## Calculated band gaps of crystals that contain silicon

Table 1 gives calculated values of band gaps for 11 crystals that contain silicon. The calculations used revTPSS and were run in VASP. The atomic positions and cell shapes had been optimised with PBE in advance. The mean atomic mass is included for reference. It is obtained from the formula rather than computed. Whether every crystal listed here can be synthesised is not settled by such calculations. Some are known only from theory.

| crystal | structure | mean atomic mass (u) | band gap (eV) |
|---|---|---|---|
| SiO2 | rutile | 20.0 | 5.053 |
| TiSiC2 | P6_3mc | 25.0 | 0.996 |
| YScSi2O7 | C2/m | 27.5 | 4.753 |
| Si5Ge | P3m1 | 35.5 | 0.531 |
| Si3Ge | Cmcm | 39.2 | 0.450 |
| ZrHf2SiO8 | Pmm2 | 50.4 | 1.805 |
| SiSn | NiAs type | 73.4 | 0.000 |
| NiPt3Si4 | I4mm | 94.5 | 0.000 |
| Ti2Pt2SiGe | Pmn2_1 | 97.8 | 0.000 |
| BaTaInSi2 | Cmmm | 97.9 | 0.000 |
| NiPt3Si3Ge | Pm | 100.1 | 0.000 |

The data show a tendency for the mean atomic mass and the band gap to move in opposite directions. A crystal with a higher mean atomic mass mostly has a smaller band gap. A counterexample is found in ZrHf2SiO8 and Si5Ge. With 50.4 u against 35.5 u, ZrHf2SiO8 has the higher mean atomic mass. With 1.805 eV against 0.531 eV, its band gap is still larger than that of Si5Ge. The 3 crystals that contain oxygen have a mean band gap of 3.870 eV. The remaining crystals average 0.247 eV.